### Density of states near the Fermi level, transverse speed of sound, elastic constant C44 and elastic constant C11 across crystals that contain chromium

This page collects the calculated density of states near the Fermi level, transverse speed of sound, elastic constant C44 and elastic constant C11 of 8 crystals that contain chromium, obtained with PBEsol in the unnamed plane-wave code.

```
crystal            DOS within 0.2 eV of the Fermi level (states/eV per atom)  transverse speed of sound (km/s)  C44 (GPa)  C11 (GPa)
Nb5Cr4W (P4/mmm)                                                       0.870                             2.619         43      379.7
CrCoRuSi (F-43m)                                                       0.572                             3.056        134      309.2
CrNi4 (I4/m)                                                           1.262                             3.593        171      380.6
Ca2Cr2O5 (P4/mmm)                                                      0.599                             3.593         42      248.8
ZrCrN2 (P-3m1)                                                         0.367                             4.674        160      379.5
Cr2N (P-31m)                                                           1.005                             4.741        183      521.3
ZrCrN2 (P4/mmm)                                                        0.352                             4.794        116      470.7
CrMo3N4 (P-6m2)                                                        0.513                             5.072        225      637.7
```

A higher elastic constant C11 tends to go with a higher transverse speed of sound. One exception is Nb5Cr4W compared with Ca2Cr2O5: a higher elastic constant C11 (379.7 GPa against 248.8 GPa), but a lower transverse speed of sound (2.619 km/s against 3.593 km/s). At 5.072 km/s, the transverse speed of sound of CrMo3N4 is the highest in the table. At 2.619 km/s, that of Nb5Cr4W is the lowest.